This table gives the Fermi velocity and density of states near the Fermi level of 10 crystals of the CdI2 type. The values are results of calculations with LDA in Quantum ESPRESSO 7.5. A prior relaxation with rev-vdW-DF2 provided the crystal structures. Unlike the other columns, the mean atomic mass requires no calculation. The formula determines it.

<table>
<tr><th>crystal</th><th>mean Fermi velocity (×10⁵ m/s)</th><th>DOS within 0.2 eV of the Fermi level (states/eV per atom)</th><th>mean atomic mass (u)</th></tr>
<tr><td>FeI2</td><td>0.86</td><td>1.25</td><td>103.2</td></tr>
<tr><td>FeTe2</td><td>2.47</td><td>1.17</td><td>103.7</td></tr>
<tr><td>CoI2</td><td>2.31</td><td>0.88</td><td>104.2</td></tr>
<tr><td>FeCl2</td><td>1.39</td><td>0.82</td><td>42.2</td></tr>
<tr><td>CrS2</td><td>2.42</td><td>0.75</td><td>38.7</td></tr>
<tr><td>CrSe2</td><td>3.37</td><td>0.62</td><td>70.0</td></tr>
<tr><td>TiTe2</td><td>4.29</td><td>0.49</td><td>101.0</td></tr>
<tr><td>PtTe2</td><td>5.74</td><td>0.43</td><td>150.1</td></tr>
<tr><td>GeSe2</td><td>3.39</td><td>0.34</td><td>76.9</td></tr>
<tr><td>TiSe2</td><td>3.94</td><td>0.33</td><td>68.6</td></tr>
</table>

The Fermi velocity and the density of states near the Fermi level tend to move in opposite directions. Where the Fermi velocity is higher, the density of states near the Fermi level is mostly lower. Compare FeTe2 and FeCl2. The Fermi velocity of FeTe2 is higher, at 2.47 ×10⁵ m/s against 1.39 ×10⁵ m/s. Yet its density of states near the Fermi level is higher: 1.17 states/eV per atom against 0.82 states/eV per atom. The same holds for TiTe2 and GeSe2. The Fermi velocity of TiTe2 is 4.29 ×10⁵ m/s, and that of GeSe2 is 3.39 ×10⁵ m/s. Thus TiTe2 has the higher Fermi velocity. Its density of states near the Fermi level of 0.49 states/eV per atom is nevertheless higher than the 0.34 states/eV per atom of GeSe2.